### Table of lattice parameter a, Poisson's ratio and lattice thermal conductivity at 300 K for crystals of space group P6_3/mmc

For 6 crystals of space group P6_3/mmc, the lattice parameter a, Poisson's ratio and lattice thermal conductivity at 300 K were calculated with rVV10 using the unnamed plane-wave code, and the results are collected below.

```
crystal,a (Å),Poisson's ratio,lattice thermal conductivity at 300 K (W/(m K))
WTe2,3.5970,0.214,14.52
BN,2.5158,0.227,226.65
WSe2,3.3517,0.230,30.99
WS2,3.2136,0.233,104.53
MoS2,3.2150,0.243,54.38
MoSe2,3.3561,0.243,27.31
```

The Poisson's ratio decreases steadily down the group: WS2 0.233, WSe2 0.230, WTe2 0.214. Knowing the Poisson's ratio of a crystal here says little about its lattice thermal conductivity at 300 K. For the 3 crystals that contain tungsten, the mean Poisson's ratio comes to 0.226. The other crystals average 0.238.